The table below lists 6 point defects in crystals that contain carbon with their substitution energy, maximum gap near the Fermi level and distance to the site's neighbours, all calculated with PBEsol in VASP.

| crystal | crystal structure | defect | substitution energy (eV) | max. gap near the Fermi level (eV) | mean distance to neighbours (Å) |
|---|---|---|---|---|---|
| CaC2 | C2/c | N-doped, cell of 24 atoms | −1.792 | 1.4 | 1.194 |
| SiC | I-4m2 | N-doped, +1% biaxial strain in the (001) plane, cell of 54 atoms | −0.973 | 1.0 | 1.922 |
| C | Ia-3 | B-doped, cell of 32 atoms | 1.377 | 1.9 | 1.631 |
| CaCdC2O6 | R-3 | Ga-doped, cell of 40 atoms | 2.826 | 3.4 | 1.760 |
| Si2CO2 | – | Ga-doped, sheet, cell of 20 atoms | 3.091 | 1.6 | 1.922 |
| SrCO3 | R-3c | Cd-doped, cell of 40 atoms | 4.785 | 4.1 | 2.345 |

The distance to the site's neighbours is largest for Cd-doped SrCO3 (2.345 Å) and smallest for N-doped CaC2 (1.194 Å). On the whole, the substitution energy goes up with the distance to the site's neighbours: where the distance to the site's neighbours is larger, the substitution energy is mostly higher too. The trend does not hold for N-doped SiC and Ga-doped CaCdC2O6. The distance to the site's neighbours is 1.922 Å for N-doped SiC and 1.760 Å for Ga-doped CaCdC2O6, while the substitution energy is −0.973 eV for N-doped SiC, which is lower than the 2.826 eV of Ga-doped CaCdC2O6. The 3 crystals that contain oxygen have a mean distance to the site's neighbours of 2.009 Å, compared with 1.582 Å for the others.

The defects are neutral, and their energies are for atoms exchanged with the pure elements.